### Table of mean nearest-neighbour distance and formation energy: crystals that contain germanium

Using UPET and PET-MAD-S 1.6, the mean nearest-neighbour distance and formation energy were calculated for 19 crystals that contain germanium. The results are tabulated below. Of the quantities listed, the mean atomic mass is the one determined by the formula and not by the calculations. Not every crystal considered here is necessarily one that can be made, and calculations of this kind do not settle the question. Some exist only on paper.

```json
[
  {"crystal": "Sr6GeSN2", "structure": "P4/mmm", "mean nearest-neighbour distance (Å)": 2.74, "mean atomic mass (u)": 65.8, "formation energy (eV/atom)": -1.00},
  {"crystal": "Y4Mg2GeSb3", "structure": "Amm2", "mean nearest-neighbour distance (Å)": 2.97, "mean atomic mass (u)": 84.2, "formation energy (eV/atom)": -0.92},
  {"crystal": "MgGa2GeN4", "structure": "I-4", "mean nearest-neighbour distance (Å)": 1.92, "mean atomic mass (u)": 36.6, "formation energy (eV/atom)": -0.69},
  {"crystal": "Sr2AuPd3Ge4", "structure": "C222", "mean nearest-neighbour distance (Å)": 2.70, "mean atomic mass (u)": 98.2, "formation energy (eV/atom)": -0.68},
  {"crystal": "PdPt7Si7Ge", "structure": "P1", "mean nearest-neighbour distance (Å)": 2.43, "mean atomic mass (u)": 108.8, "formation energy (eV/atom)": -0.65},
  {"crystal": "HfGeN2", "structure": "P4/mmm", "mean nearest-neighbour distance (Å)": 2.26, "mean atomic mass (u)": 69.8, "formation energy (eV/atom)": -0.64},
  {"crystal": "HfCuGe", "structure": "I4/mmm", "mean nearest-neighbour distance (Å)": 2.60, "mean atomic mass (u)": 104.9, "formation energy (eV/atom)": -0.56},
  {"crystal": "MgGeN2", "structure": "R3m", "mean nearest-neighbour distance (Å)": 1.87, "mean atomic mass (u)": 31.2, "formation energy (eV/atom)": -0.54},
  {"crystal": "Ru2SiGe", "structure": "R-3m", "mean nearest-neighbour distance (Å)": 2.52, "mean atomic mass (u)": 75.7, "formation energy (eV/atom)": -0.43},
  {"crystal": "HfNbGe4", "structure": "F222", "mean nearest-neighbour distance (Å)": 2.67, "mean atomic mass (u)": 93.7, "formation energy (eV/atom)": -0.38},
  {"crystal": "SrGe6N8", "structure": "Imm2", "mean nearest-neighbour distance (Å)": 1.88, "mean atomic mass (u)": 42.4, "formation energy (eV/atom)": -0.36},
  {"crystal": "W3MoSi7Ge", "structure": "Pmm2", "mean nearest-neighbour distance (Å)": 2.58, "mean atomic mass (u)": 76.4, "formation energy (eV/atom)": -0.29},
  {"crystal": "BeGeAs2", "structure": "P3m1", "mean nearest-neighbour distance (Å)": 2.32, "mean atomic mass (u)": 57.9, "formation energy (eV/atom)": -0.17},
  {"crystal": "GeS", "structure": "wurtzite", "mean nearest-neighbour distance (Å)": 2.51, "mean atomic mass (u)": 52.3, "formation energy (eV/atom)": -0.05},
  {"crystal": "Si3Ge4Sn", "structure": "Amm2", "mean nearest-neighbour distance (Å)": 2.43, "mean atomic mass (u)": 61.7, "formation energy (eV/atom)": 0.06},
  {"crystal": "Si10Ge5C", "structure": "P1", "mean nearest-neighbour distance (Å)": 2.23, "mean atomic mass (u)": 41.0, "formation energy (eV/atom)": 0.10},
  {"crystal": "Ge3Sn3N8", "structure": "R3", "mean nearest-neighbour distance (Å)": 1.89, "mean atomic mass (u)": 49.0, "formation energy (eV/atom)": 0.11},
  {"crystal": "Si9GePb2C12", "structure": "P3m1", "mean nearest-neighbour distance (Å)": 1.93, "mean atomic mass (u)": 36.8, "formation energy (eV/atom)": 0.16},
  {"crystal": "Si7Ge3Sn3C", "structure": "Cm", "mean nearest-neighbour distance (Å)": 2.29, "mean atomic mass (u)": 55.9, "formation energy (eV/atom)": 0.20}
]
```

Among the crystals listed, Y4Mg2GeSb3 has the largest mean nearest-neighbour distance, at 2.97 Å, while MgGeN2 has the smallest, at 1.87 Å. Taken as a whole, the entries with a higher mean atomic mass also show a larger mean nearest-neighbour distance in most cases. The trend does not hold for PdPt7Si7Ge and Sr6GeSN2. Although the mean atomic mass of PdPt7Si7Ge is higher (108.8 u compared with 65.8 u), its mean nearest-neighbour distance of 2.43 Å is smaller than the 2.74 Å of Sr6GeSN2.